For 10 point defects in crystals that contain iron we compute the maximum atomic spin moment and density of states near the Fermi level with WC in Quantum ESPRESSO. The table gives the values. A relaxation with PBEsol precedes these calculations and fixes the structures.

| crystal | crystal structure | defect | max. spin moment of an atom (μB) | DOS within 0.4 eV of the Fermi level (states/eV per atom) |
|---|---|---|---|---|
| Fe3Co2Ni7 | Pmm2 | 14.3% Pt | 2.904 | 0.8 |
| Fe3Co | P4/mmm | 25% Mn | 2.441 | 0.8 |
| Fe7Co | Im-3m | Co vacancy, cell of 31 atoms | 2.431 | 0.9 |
| Fe3CoNi8 | Pmmm | 12.5% Al | 2.844 | 0.9 |
| Fe6CoPt | P4/mmm | 16.7% Mn | 2.688 | 0.9 |
| Fe2Ni3Pt3 | P4mm | 16.7% Au | 3.088 | 0.9 |
| FeNi3 | Cmmm | 16.7% Cu | 2.711 | 1.0 |
| FeCo2Ni | P4/mmm | 25% Al | 2.557 | 1.0 |
| FePd3 | Cu3Au type | 25% Ni | 3.291 | 1.1 |
| Fe2CoPt | P-6m2 | 25% Al | 2.599 | 1.1 |

FePd3 with 25% Ni gives the largest maximum atomic spin moment, 3.291 μB. At the other end, the Co vacancy in Fe7Co gives 2.431 μB. In this table the density of states near the Fermi level and the maximum atomic spin moment show no clear relation. Grouping the 7 crystals that contain cobalt gives a mean maximum atomic spin moment of 2.638 μB. Outside this group the mean is 3.030 μB.